For 8 crystals that contain tellurium I ran PBE calculations in CP2K. The table shows the resulting formation energy and volume per atom. The mean atomic mass column comes straight from the chemical formula, not from the calculations.

```
crystal,structure,mean atomic mass (u),formation energy (eV/atom),volume per atom (Å³)
ZrPbTe3,P4mm,136,-0.533,39.958
ZnCd2HgTe4,P3m1,125,-0.362,34.966
ZnHgTeS,P3m1,106,-0.365,28.463
ScInGeTe4,Cccm,106,-0.451,30.798
NaInTe2,I4/mcm,98,-0.632,32.846
As2Te2O,P4/nmm,84,-0.091,23.530
Al4Te3,R-3m,70,-0.120,24.887
B2TeS2,I4_1md,43,-0.176,17.202
```

Crystals with a higher mean atomic mass mostly have a larger volume per atom as well, though not in every case. I'd point to ZnHgTeS and NaInTe2 as one exception. The mean atomic mass is 106 u for ZnHgTeS and 98 u for NaInTe2, while the volume per atom is 28.463 Å³ for ZnHgTeS and 32.846 Å³ for NaInTe2, so the volume per atom of ZnHgTeS is smaller despite its higher mean atomic mass. Of all the entries, ZrPbTe3 comes out with the largest volume per atom (39.958 Å³), while the smallest volume per atom belongs to B2TeS2 (17.202 Å³).